Below are 14 crystals that contain selenium with their longitudinal speed of sound, Debye temperature and Young's modulus, all computed with SevenNet-0 using SevenNet.

```
crystal,longitudinal speed of sound (km/s),elastic Debye temperature (K),Young's modulus (GPa)
CdPbSe2 (R-3m),3.3,183.85,53.61
Mn2HgTe2Se (P3m1),3.2,141.33,27.86
TiCu4GeSe6 (Cm),3.7,185.75,35.41
Pd4SeS7 (R3),4.2,144.04,20.39
Ga4Ge2SeS (I-4),3.4,176.92,29.57
SnPb4Se3S2 (R-3m),3.2,181.30,52.71
Zr2Sn2Te3SeS4 (Pm),2.7,153.74,25.69
In2SeS (Pmn2_1),2.7,157.61,27.68
NaBiTeSe (R3m),2.8,155.46,33.27
GePb3Se4 (P4/mmm),3.2,192.18,58.81
Zn2TeSe (P4/mmm),3.9,243.13,70.30
Sn4Pb2Te3Se3 (P2/m),3.0,172.69,46.46
MgSe (rock salt),5.2,338.63,83.59
SnSe (rock salt),3.5,199.78,51.36
```

The Young's modulus is highest for MgSe (83.59 GPa) and lowest for Pd4SeS7 (20.39 GPa). Sorting by Young's modulus roughly sorts by Debye temperature as well, with higher Debye temperatures mostly among crystals of higher Young's modulus. The tendency fails for CdPbSe2 compared with SnSe. Its Young's modulus is higher (53.61 GPa against 51.36 GPa), but its Debye temperature is lower (183.85 K against 199.78 K).